### Volume per atom and density of crystals that contain selenium

The table lists the volume per atom and density of 10 crystals that contain selenium, calculated with PBEsol+D3(BJ) in VASP. The mean atomic mass required no calculation. It was determined from the formula of each crystal.

| crystal | mean atomic mass (u) | volume per atom (Å³) | density (g/cm³) |
|---|---|---|---|
| Bi2Se3 (R-3m) | 131.0 | 26.6 | 8.17 |
| SnSe (Pnma) | 98.8 | 24.5 | 6.70 |
| SnSe (rock salt) | 98.8 | 25.3 | 6.48 |
| PtSe2 (CdI2 type) | 117.7 | 18.7 | 10.43 |
| WSe2 (P6_3/mmc) | 113.9 | 18.8 | 10.08 |
| LaBiSe2O (P4/nmm) | 104.4 | 23.4 | 7.40 |
| Ga3Se (Cu3Au type) | 72.0 | 18.9 | 6.34 |
| ZrSe2 (CdI2 type) | 83.1 | 23.1 | 5.97 |
| ZnSe (P4/nmm) | 72.2 | 20.1 | 5.97 |
| CdSe (rock salt) | 95.7 | 21.6 | 7.36 |

The calculated volume per atom was largest for Bi2Se3 (26.6 Å³) and smallest for PtSe2 (18.7 Å³). Comparing volume per atom with density for these crystals gave no clear tendency in either direction. Density was obtained as the mean atomic mass divided by the volume per atom. With the mass in u and the volume in Å³, the quotient was multiplied by 1.6605 to give g/cm³. WSe2 and Ga3Se had nearly the same volume per atom (18.8 Å³ and 18.9 Å³), but their density differed clearly (10.08 g/cm³ against 6.34 g/cm³).